**Mean nearest-neighbour distance and formation energy for a set of crystals of space group Fd-3m that contain aluminium**

For 7 crystals of space group Fd-3m that contain aluminium, the mean nearest-neighbour distance and formation energy below were calculated with MACE-MPA-0 in MACE.

```
crystal  mean nearest-neighbour distance (Å)  formation energy (eV/atom)
CsAlO2                                  2.19                      -2.651
ScAlN2                                  2.13                      -1.558
CsAlS2                                  2.73                      -1.074
CsAlSe2                                 2.88                      -0.844
Al3Te4                                  2.73                      -0.405
LiAl                                    2.75                      -0.177
MgAl                                    3.02                       0.043
```

MgAl has the highest formation energy in the table, 0.043 eV/atom. CsAlO2 has the lowest formation energy, -2.651 eV/atom. Crystals with a higher formation energy mostly have a larger mean nearest-neighbour distance.

Compare ScAlN2 and CsAlO2: ScAlN2 has the higher formation energy (-1.558 eV/atom, -2.651 eV/atom), but the smaller mean nearest-neighbour distance (2.13 Å, 2.19 Å). Averaged over the 3 crystals that contain caesium, the formation energy is -1.523 eV/atom, against -0.524 eV/atom for the others.